Calculated values of net spin moments per atom for 13 crystals that contain silver are collected in the table. The calculations used AM05 in SIESTA 5.4.2. All structures come from an earlier relaxation with PBEsol, a different method. The column of mean atomic mass follows from the formula alone.

```
crystal             net moment per atom (μB)  mean atomic mass (u)
FeAg (P4/mmm)                          1.430                 81.86
Co2NiAg (I4/mmm)                       0.985                 71.11
FeAg3 (Cu3Au type)                     0.751                 94.86
Sr2CrAgO4 (P4/mmm)                     0.000                 49.89
InCoAgAu (I-4m2)                       0.000                119.65
CoCuAg (P3m1)                          0.000                 76.78
Fe3Ag (Cu3Au type)                     1.920                 68.85
CrAgS2 (C2/m)                          0.000                 56.00
AgRu (WC type)                         0.000                104.47
MnAg3 (P4/mmm)                         0.000                 94.64
CoAg (WC type)                         0.826                 83.40
InFeAgPd (F-43m)                       0.790                 96.24
CrAgTe2 (P-3m1)                        0.775                103.77
```

Here, knowing the net spin moment per atom of a crystal says little about its mean atomic mass. For the 4 crystals that contain iron, the mean net spin moment per atom comes to 1.223 μB. The other crystals give a mean of 0.287 μB.